# Crystals of space group P-6m2: effective hole mass and density

The 6 crystals of space group P-6m2 in the table below are compared by their effective hole mass and density, which were computed with SIESTA at the PW91 level.

| crystal | hole mass (mₑ) | density (g/cm³) |
|---|---|---|
| Pb6SeS5 | 0.302 | 6.06 |
| AlGaIn2O6 | 1.803 | 5.94 |
| La2BeAs2Te | 0.446 | 4.60 |
| Y2BeAs2Te | 0.301 | 4.34 |
| KHfPBr2 | 1.217 | 4.31 |
| Na3BrCl2 | 1.148 | 2.48 |

Of all the crystals in the table, Pb6SeS5 has the highest density at 6.06 g/cm³, while Na3BrCl2 has the lowest density at 2.48 g/cm³. Knowing the density of a crystal in this table does not give a clear indication of its effective hole mass. The crystals Y2BeAs2Te and KHfPBr2 show that a similar density does not mean a similar effective hole mass, since their density values are 4.34 g/cm³ and 4.31 g/cm³ but their effective hole mass values are 0.301 mₑ and 1.217 mₑ. This type of calculation does not reveal whether each of these crystals can be made, and some of them have only been proposed on paper.